The table below lists the linear thermal expansion coefficient at 300 K and basal-plane lattice thermal conductivity at 300 K of 12 crystals that contain scandium, all calculated with PET-OMAD-S in UPET.

```
crystal           linear thermal expansion at 300 K (×10⁻⁶/K)  basal-plane lattice thermal conductivity at 300 K (W/(m K))
Sc2AlN3 (P-3m1)                                          7.44                                                        21.12
ScInN2 (P-4m2)                                           3.11                                                        65.70
ScPO4 (I4_1/amd)                                         5.09                                                        13.02
ScAlInN3 (P3m1)                                          9.51                                                         9.53
Sc2GaInN4 (R-3m)                                         9.50                                                         8.40
Sc2AlInN4 (R-3m)                                         9.34                                                        10.25
ScAl2N3 (I-4m2)                                          3.67                                                       126.10
YScInN3 (P3m1)                                           9.57                                                         9.00
ScAlN2 (P3m1)                                            2.87                                                        76.98
Sc2InN3 (P-3m1)                                          8.91                                                        11.85
ScGaInN3 (P3m1)                                         10.80                                                         5.56
LaScO3 (P-6m2)                                          12.16                                                         7.88
```

The basal-plane lattice thermal conductivity at 300 K is highest for ScAl2N3, at 126.10 W/(m K), and lowest for ScGaInN3, at 5.56 W/(m K). In most of the table, the linear thermal expansion coefficient at 300 K falls as the basal-plane lattice thermal conductivity at 300 K rises, so that a higher basal-plane lattice thermal conductivity at 300 K tends to come with a smaller linear thermal expansion coefficient at 300 K. One exception: Sc2AlN3 has a higher basal-plane lattice thermal conductivity at 300 K than ScPO4 (21.12 W/(m K) against 13.02 W/(m K)), while its linear thermal expansion coefficient at 300 K is larger (7.44 ×10⁻⁶/K against 5.09 ×10⁻⁶/K).